# Computed values for crystals that contain mercury: maximum zone-centre phonon frequency without LO shift, Poisson's ratio, minimum optical phonon frequency and density

This table collects the calculated maximum zone-centre phonon frequency without LO shift, Poisson's ratio, minimum optical phonon frequency and density of 9 crystals that contain mercury. All values come from PET-MAD-S 1.6 calculations carried out in UPET.

```
crystal     structure  max. phonon at Γ, no LO shift (cm⁻¹)  Poisson's ratio  min. optical phonon at Γ (cm⁻¹)  density (g/cm³)
ScAuHg2       Heusler                                   160           0.3855                             79.6            13.41
ZnCu2Hg          Pmmm                                   192           0.3710                             83.5            11.42
Hg6TeSe3S2         Pm                                   241           0.3775                             15.7             7.68
Hg4SeS3          P3m1                                   270           0.3843                             18.8             7.51
HgS          wurtzite                                   278           0.3900                             22.0             7.38
CdHgSeS          P3m1                                   243           0.3719                             31.0             6.40
ZnHgS2         P6_3mc                                   322           0.3543                             20.8             6.04
Be5HgTe6           Cm                                   467           0.2529                             45.7             5.71
MgCd2HgSe4      I-42m                                   283           0.3519                             34.2             5.60
```

Of the crystals listed, HgS has the highest Poisson's ratio (0.3900) and Be5HgTe6 the lowest Poisson's ratio (0.2529). There is a general tendency for a higher Poisson's ratio to be accompanied by a higher density. One departure from the tendency involves HgS and ZnCu2Hg. Although HgS has the higher Poisson's ratio of the two, at 0.3900 against 0.3710, its density of 7.38 g/cm³ is lower than the 11.42 g/cm³ of ZnCu2Hg. With Poisson's ratios of 0.3710 and 0.3719, ZnCu2Hg and CdHgSeS are hardly distinguishable by Poisson's ratio, yet the density is 11.42 g/cm³ for the one and 6.40 g/cm³ for the other.